## Calculated formation energy, density and degree of spin polarisation near the Fermi level for crystals that contain manganese

The table below lists the formation energy, density and degree of spin polarisation near the Fermi level of 8 crystals that contain manganese. All values were calculated with PBE in SIESTA.

| crystal | formation energy (eV/atom) | density (g/cm³) | degree of spin polarisation (%) |
|---|---|---|---|
| Mn2PBr (R3m) | −0.1118 | 3.6 | 67 |
| MnCoNi6 (P4/mmm) | −0.0601 | 8.7 | 66 |
| MnNi6Pt (P4/mmm) | −0.0812 | 10.5 | 54 |
| MnCoNiSi (F-43m) | −0.3895 | 7.3 | 47 |
| MnCoNiSn (F-43m) | −0.0809 | 8.7 | 45 |
| MnMo (Cmmm) | 0.1171 | 9.1 | 37 |
| SrCaMn2Bi4 (P4mm) | −0.2954 | 7.6 | 30 |
| MnMoO4 (Cmmm) | −1.9548 | 5.5 | 13 |

The highest density is found for MnNi6Pt and the lowest for Mn2PBr, with values of 10.5 g/cm³ and 3.6 g/cm³. The formation energy and the density seem to follow each other: in most cases, a crystal with a higher formation energy also has a higher density. Mn2PBr and MnCoNiSi go against this tendency. Mn2PBr has the higher formation energy of the two (−0.1118 eV/atom against −0.3895 eV/atom), but its density (3.6 g/cm³) is lower than that of MnCoNiSi (7.3 g/cm³). A mean density of 8.8 g/cm³ is found for the 4 crystals that contain nickel, while the other crystals have a mean of 6.5 g/cm³.